Calculated values of surface energy and band gap are given for 14 films with (11-20) faces. All calculations were carried out in VASP at the PBEsol level.

```
crystal             crystal structure   film  surface energy (J/m²)  band gap (eV)
PdS(11-20)                  NiAs type  5.4 Å                    0.6          0.000
KMgAs(11-20)                   P6_3mc  4.5 Å                    0.4          1.028
Al2GaInP4(11-20)                 P3m1  3.9 Å                    0.7          2.012
LuZnCuAs2(11-20)                 P3m1  6.0 Å                    1.0          0.200
MgZnCuO3(11-20)                  P3m1  9.6 Å                    1.1          0.000
NiCu(11-20)                      R-3m  4.9 Å                    2.4          0.000
ZrNbN2(11-20)                   P-6m2  7.6 Å                    2.7          0.000
Al6NiPt3(11-20)                  P3m1  4.2 Å                    1.7          0.000
Ga5As2P3(11-20)                   R3m  7.8 Å                    0.8          1.019
LiCdO2(11-20)                    R-3m  8.0 Å                    1.0          0.000
Ti4C3N(11-20)                    R-3m  6.0 Å                    3.7          0.000
BaAgBi(11-20)                P6_3/mmc  9.8 Å                    0.7          0.329
SiC(11-20)                       P3m1  6.2 Å                    2.7          0.000
Cd2H2BrClO2(11-20)               P3m1  9.2 Å                    0.4          2.603
```

An inverse relation between surface energy and band gap is observed: a higher surface energy mostly goes with a smaller band gap. A counterexample is LuZnCuAs2(11-20), whose surface energy (1.0 J/m²) is higher than that of PdS(11-20) (0.6 J/m²) but whose band gap (0.200 eV) is larger than the value for PdS(11-20) (0.000 eV).